For 6 point defects in crystals that contain germanium, the table shows the outward shift of the neighbours, maximum gap near the Fermi level and maximum shift of a host atom. These were obtained from GFN1-xTB calculations in tblite 0.8.0.

```
crystal,crystal structure,defect,mean outward shift of neighbours (Å),max. gap near the Fermi level (eV),max. shift of a host atom (Å)
HfSi4GeN8,Pm,"N vacancy (site 8 of 8), cell of 41 atoms",-0.222,1.55,0.22
Si2GeN4,R3m,"Si-on-Ge antisite (6-fold site), cell of 28 atoms",-0.108,2.89,0.12
Si5Ge6Sn,Pm,"Ge-on-Si antisite (site 4 of 5), cell of 24 atoms",0.031,0.27,0.05
Si7Ge3,Cm,"Ge-on-Si antisite (site 4 of 7), cell of 30 atoms",0.048,0.38,0.05
SiGe,zinc blende,"Si-on-Ge antisite, cell of 32 atoms",-0.047,0.32,0.05
SiGe4,C2/m,"Si-on-Ge antisite (site 4 of 4), cell of 30 atoms",-0.026,0.31,0.03
```

The maximum shift of a host atom is largest for the N vacancy in HfSi4GeN8, with 0.22 Å. It is smallest for the Si-on-Ge antisite in SiGe4, with 0.03 Å. As a tendency, the maximum shift of a host atom is larger in crystals whose maximum gap near the Fermi level is larger. This does not hold for every pair. The Si-on-Ge antisite in Si2GeN4 does not fit the pattern when set beside the N vacancy in HfSi4GeN8. Its maximum gap near the Fermi level is larger (2.89 eV against 1.55 eV). Its maximum shift of a host atom is smaller (0.12 Å against 0.22 Å).